**On the maximum atomic spin moment and maximum shift of a host atom of point defects in crystals that contain niobium**

Here I collect 14 point defects in crystals that contain niobium together with their maximum atomic spin moment and maximum shift of a host atom. All values come from my own PBEsol calculations in Quantum ESPRESSO.

| crystal | crystal structure | defect | max. spin moment of an atom (μB) | max. shift of a host atom (Å) |
|---|---|---|---|---|
| TaNbCo4 | F-43m | Co-on-Nb antisite, cell of 24 atoms | 1.26 | 0.18 |
| TaNb2VO8 | Cmm2 | Nb vacancy (site 2 of 2), cell of 23 atoms | 0.70 | 0.29 |
| TiNb2VN4 | P-3m1 | V vacancy, cell of 31 atoms | 0.49 | 0.12 |
| Y2TaNbO8 | P2 | Y vacancy (site 1 of 2), cell of 23 atoms | 0.47 | 0.32 |
| YNbO4 | C2/c | Y-on-Nb antisite, cell of 24 atoms | 0.45 | 0.35 |
| ScNbO4 | P2/c | Sc-on-Nb antisite, cell of 24 atoms | 0.31 | 0.12 |
| Li7NbO6 | R3 | Li vacancy (site 2 of 3), cell of 27 atoms | 0.28 | 0.39 |
| NaLiNb2O6 | R3 | Nb vacancy (site 2 of 2), cell of 39 atoms | 0.26 | 0.85 |
| LaNbO4 | C2/c | Nb interstitial, cell of 25 atoms | 0.22 | 0.31 |
| La2TaNbO8 | P2 | Ta interstitial, cell of 25 atoms | 0.18 | 0.32 |
| Li2TaNbO6 | R3 | F interstitial, cell of 41 atoms | 0.16 | 0.26 |
| LiNbF6 | R-3 | Cu interstitial, −2% biaxial strain in the (0001) plane, cell of 33 atoms | 0.13 | 0.37 |
| LiNbO3 | R3c | Li vacancy, cell of 39 atoms | 0.10 | 0.14 |
| K3NbO8 | I-42m | K vacancy (12-fold site), cell of 23 atoms | 0.08 | 0.12 |

If we sort the table by maximum atomic spin moment, the K vacancy in K3NbO8 comes at one end with 0.08 μB and the Co-on-Nb antisite in TaNbCo4 at the other with 1.26 μB. If there is a connection between maximum atomic spin moment and maximum shift of a host atom in these crystals, the table does not show it clearly. Splitting the table into the 11 crystals that contain oxygen and the rest, I find mean values of maximum atomic spin moment of 0.29 μB and 0.63 μB.